**Fermi velocity and mean nearest-neighbour distance of crystals of three elements**

Using VASP at the PBE level, we calculated the Fermi velocity and mean nearest-neighbour distance of 6 crystals of three elements. The values are listed below. Note the mean atomic mass column: it comes straight from the formula rather than from the calculations.

```
crystal	structure	mean atomic mass (u)	mean Fermi velocity (×10⁵ m/s)	mean nearest-neighbour distance (Å)
Cu2SeO	P-4m2	55.52	4.627	2.104
AlGaAu	half-Heusler	97.89	11.002	2.644
NbIrRu2	Heusler	121.82	2.309	2.703
ScCdAg2	Heusler	93.28	4.953	2.936
AlInP2	R-3m	50.94	5.619	2.606
ZnCo2Ge	Heusler	63.97	2.835	2.487
```

The mean atomic mass and the mean nearest-neighbour distance broadly move together. A crystal with a higher mean atomic mass will usually have a larger mean nearest-neighbour distance, though not always. Compare Cu2SeO with AlInP2: Cu2SeO has the higher mean atomic mass (55.52 u against 50.94 u) but the smaller mean nearest-neighbour distance (2.104 Å against 2.606 Å). At the top of the range for mean nearest-neighbour distance is ScCdAg2, with 2.936 Å. At the bottom is Cu2SeO, with 2.104 Å.